Using PBE+U in VASP, we calculated the band gap on the k-point mesh and maximum atomic spin moment of 13 crystals that contain potassium, and the results are collected in the table below. Gaps under 0.1 eV are given as zero.

```
crystal     structure  gap on the k-point mesh (eV)  max. spin moment of an atom (μB)
K4NaMnO4         Pmmn                           1.2                               3.8
Rb2K4Co2O5   P4_2/mnm                           1.6                               2.5
KVAgO3           Cmcm                           1.6                               1.1
Cs2KMnF6       I4/mmm                           1.7                               3.8
K3Fe2O4          Fdd2                           1.9                               4.2
K2MnZnF7         Imma                           1.2                               3.8
KCo3F7           C2/c                           2.4                               2.8
K2NiP2O7     P2_12_12                           4.0                               1.8
KNa2NiO3         Cmcm                           1.8                               2.0
RbK3V2F12       P-4m2                           2.1                               1.0
K2MnCr2O7        P2_1                           1.2                               4.5
KV6O15F          Amm2                           0.0                               0.6
K3V2F9          P-62c                           2.2                               1.9
```

For band gap on the k-point mesh, K2NiP2O7 sits at the upper end of the table with 4.0 eV and KV6O15F at the lower end with 0.0 eV. Plotting the maximum atomic spin moment against the band gap on the k-point mesh for these crystals would give a scatter with no clear trend.